**Table of band gaps for crystals that contain nitrogen**

For 15 crystals that contain nitrogen the band gaps were computed with PBE0, using the unnamed code, and the results are listed below. The atomic positions and cell shapes were taken from a prior PBEsol relaxation. The average atomic mass is just a consequence of the composition, so it is not an output of the calculations.

| crystal | structure | mean atomic mass (u) | band gap (eV) |
|---|---|---|---|
| Ca2VN3 | C2/c | 28.85 | 3.49 |
| Sc2Al3BN6 | Cm | 22.14 | 3.77 |
| ScInN2 | P4/mmm | 46.95 | 2.35 |
| Sc3InN4 | R-3m | 38.21 | 2.42 |
| Sc3Al2InN6 | Cm | 32.31 | 3.05 |
| BC2N | P222_1 | 12.21 | 4.10 |
| ZnGeN2 | R3m | 41.51 | 1.19 |
| NaScZn4N4 | P2/m | 38.55 | 2.77 |
| AlIn2B3N6 | P31m | 31.09 | 3.93 |
| Sc4InN5 | R-3m | 36.47 | 2.18 |
| AlGa3In2N6 | P31m | 45.82 | 3.12 |
| Sc3GaN4 | R-3m | 32.58 | 2.24 |
| Sc3GaIn2N6 | C2/m | 43.19 | 3.75 |
| Sc3AlN4 | R-3m | 27.23 | 1.92 |
| Sc4AlN5 | R-3m | 27.68 | 1.80 |

The band gap does not say much about the mean atomic mass here. The two do not follow any clear pattern. The largest band gap in the table belongs to BC2N (4.10 eV), and the smallest to ZnGeN2 (1.19 eV).

Averaged over the 3 entries that contain boron, the band gap is 3.93 eV, compared with 2.52 eV for the remaining ones. The band gap is almost identical for Sc2Al3BN6 (3.77 eV) and Sc3GaIn2N6 (3.75 eV), while the mean atomic mass is quite different: 22.14 u against 43.19 u.